Below are 7 point defects in crystals that contain sulfur. We calculated their defect formation energy, maximum shift of a host atom and outward shift of the neighbours with vdW-DF-cx, using SIESTA 5.4.2.

```
crystal	crystal structure	defect	defect formation energy (eV)	max. shift of a host atom (Å)	mean outward shift of neighbours (Å)
CdZnS2	P3m1	Cd-on-Zn antisite (site 2 of 2), cell of 32 atoms	0.223	0.1	0.13
BiSb3Te4S2	Cm	Te-on-Sb antisite (site 2 of 3), cell of 30 atoms	0.902	0.4	0.12
Cd2HgSeS2	P3m1	Hg-on-Se antisite, +1.6% biaxial strain in the (0001) plane, cell of 24 atoms	2.797	0.7	0.09
ZrHfS4	P-3m1	S vacancy (next to 3 Hf), +1.5% biaxial strain in the (0001) plane, cell of 23 atoms	4.619	0.1	0.08
Hf2Se3S	P3m1	Se-on-S antisite, −2% biaxial strain in the (0001) plane, cell of 24 atoms	0.780	0.0	0.03
W3MoS8	Imm2	S vacancy (site 4 of 4), cell of 23 atoms	3.551	0.0	-0.03
MgCdS2	R-3m	Mg-on-Cd antisite, cell of 28 atoms	-1.955	0.1	-0.05
```

The defect formation energy does not tell you much about the outward shift of the neighbours here. We see no clear trend. Take the 3 crystals that contain cadmium. On average, their defect formation energy is 0.355 eV. The other crystals average 2.463 eV. The Mg-on-Cd antisite in MgCdS2 has the lowest defect formation energy of all entries. The S vacancy in ZrHfS4 has the highest defect formation energy.

Each defect is neutral. Its energy counts atoms that are exchanged with the pure elements.